### Calculated density of states near the Fermi level, degree of spin polarisation near the Fermi level and net spin moment per atom of crystals of three elements

For 9 crystals of three elements, we calculated the density of states near the Fermi level, degree of spin polarisation near the Fermi level and net spin moment per atom with LDA, using SIESTA. The results are collected in the table below. All structures were taken from an earlier relaxation with rev-vdW-DF2. The mean atomic mass in the table is not a calculated quantity. It follows directly from the chemical formula.

| crystal | structure | DOS within 0.2 eV of the Fermi level (states/eV per atom) | degree of spin polarisation (%) | net moment per atom (μB) | mean atomic mass (u) |
|---|---|---|---|---|---|
| VMoS4 | P-6m2 | 0.5 | 21 | 0.075 | 45.86 |
| VMoTe4 | P-6m2 | 0.4 | 16 | 0.112 | 109.55 |
| ReSnS4 | P3m1 | 0.5 | 45 | 0.116 | 72.19 |
| ReSnSe4 | P3m1 | 0.6 | 33 | 0.119 | 103.47 |
| NbFeTe4 | P2/m | 0.7 | 23 | 0.166 | 109.86 |
| VPtSe4 | P-3m1 | 0.5 | 77 | 0.203 | 93.65 |
| CoSnCl6 | R3 | 0.8 | 100 | 0.375 | 48.79 |
| MnGa2S4 | R3m | 0.3 | 5 | 0.599 | 46.09 |
| Mn2TeSe | P4mm | 0.7 | 48 | 0.725 | 79.11 |

On the whole, the degree of spin polarisation near the Fermi level rises with the density of states near the Fermi level. The trend does not hold for NbFeTe4 and VPtSe4. Although the density of states near the Fermi level of NbFeTe4 is higher (0.7 states/eV per atom versus 0.5 states/eV per atom), its degree of spin polarisation near the Fermi level (23 %) is lower than that of VPtSe4 (77 %). Of the crystals listed, 3 contain tin. Their degree of spin polarisation near the Fermi level averages 59 %, against 32 % for the remaining ones.